## Crystals that contain sulfur: band gaps

For 12 crystals that contain sulfur, the band gaps were calculated with PBEsol+U, using VASP, and are given below. The calculations used structures previously relaxed with PBE. Unlike the other columns, the mean atomic mass followed directly from the chemical formula.

| crystal | structure | mean atomic mass (u) | band gap (eV) |
|---|---|---|---|
| Zn5CdSeS5 | P3m1 | 56.5 | 1.29 |
| BaCoSO | Cmcm | 61.1 | 1.16 |
| ZrHfTi2S8 | Pm | 51.8 | 0.78 |
| CuBiS2 | Pnma | 84.2 | 0.65 |
| MgZn3S4 | R-3m | 43.6 | 0.45 |
| Zn2TeS | P6_3mc | 72.6 | 0.44 |
| CuInS2 | I-42d | 60.6 | 0.40 |
| CrAgSeS | R3m | 67.7 | 0.39 |
| ZnHgSeS | P3m1 | 94.3 | 0.18 |
| Ti2GaCuS6 | P4/mmm | 42.1 | 0.00 |
| MoS2O9 | P4/mmm | 25.3 | 0.00 |
| KGdIr2S6 | P4/mmm | 77.3 | 0.00 |

No clear relation between the band gap and the mean atomic mass was seen in this table.

Some of these crystals exist only on paper, and calculations of this kind could not show whether all of them can be made.